Crystals of space group P-43m that contain nitrogen: maximum zone-centre phonon frequency without LO shift, minimum optical phonon frequency and density

The table below lists the maximum zone-centre phonon frequency without LO shift, minimum optical phonon frequency and density of 14 crystals of space group P-43m that contain nitrogen, all calculated with PET-OMat-S in UPET 0.3.1.

| crystal | max. phonon at Γ, no LO shift (cm⁻¹) | min. optical phonon at Γ (cm⁻¹) | density (g/cm³) |
|---|---|---|---|
| Ga4Sb3N | 402 | 68 | 5.6 |
| Pd4SnN4 | 426 | -107 | 7.6 |
| Sc3InN4 | 600 | 153 | 4.2 |
| Ga3SbN4 | 539 | 101 | 5.9 |
| In4Sb3N | 379 | 43 | 5.7 |
| Mg4VN4 | 591 | 166 | 3.0 |
| Sc3GaN4 | 616 | 202 | 3.9 |
| Al4Sb3N | 452 | 81 | 4.3 |
| Cu4HN | 1234 | 56 | 6.8 |
| GaAl3N4 | 690 | 240 | 3.9 |
| Li4BrN | 735 | 117 | 1.6 |
| Ga4PN3 | 540 | 150 | 5.3 |
| Cu4OsN4 | 767 | -105 | 8.0 |
| B3AsN4 | 805 | 160 | 4.3 |

Crystals with a higher minimum optical phonon frequency tend to have a lower density, though the rule is not without exceptions. Compare B3AsN4 with Li4BrN. The minimum optical phonon frequency is 160 cm⁻¹ for B3AsN4 and 117 cm⁻¹ for Li4BrN, so that of B3AsN4 is higher. Even so, the density of B3AsN4, 4.3 g/cm³, is higher than that of Li4BrN, 1.6 g/cm³. Among the 5 crystals that contain gallium, the mean minimum optical phonon frequency is 152 cm⁻¹. The remaining crystals have a mean of 63 cm⁻¹. A minus sign in front of a phonon frequency in this table marks it as imaginary, and an imaginary frequency shows that this form of the structure is not stable.